### Results for crystals of space group R-3m: volume per atom and Fermi velocity

We start with 14 crystals of space group R-3m. Their volume per atom and Fermi velocity were calculated with rSCAN in VASP, and the table shows the results.

| crystal | volume per atom (Å³) | mean Fermi velocity (×10⁵ m/s) |
|---|---|---|
| TaCrC2 | 10.17 | 5.0 |
| Ru2N | 11.01 | 4.4 |
| TiTaC2 | 10.63 | 7.1 |
| W3Mo | 15.69 | 8.3 |
| AgW3 | 15.89 | 5.0 |
| CrMoC2 | 9.66 | 3.8 |
| NiCu | 10.84 | 4.1 |
| MgSiAs2 | 18.74 | 6.5 |
| Ba2N | 35.49 | 3.1 |
| HgPbTe2 | 31.58 | 6.1 |
| Au | 17.57 | 13.6 |
| AgSbTe2 | 28.39 | 6.1 |
| NbCrC2 | 10.24 | 4.6 |
| IrMo | 14.86 | 6.6 |

We looked for a connection between Fermi velocity and volume per atom in these data but found none that is clear.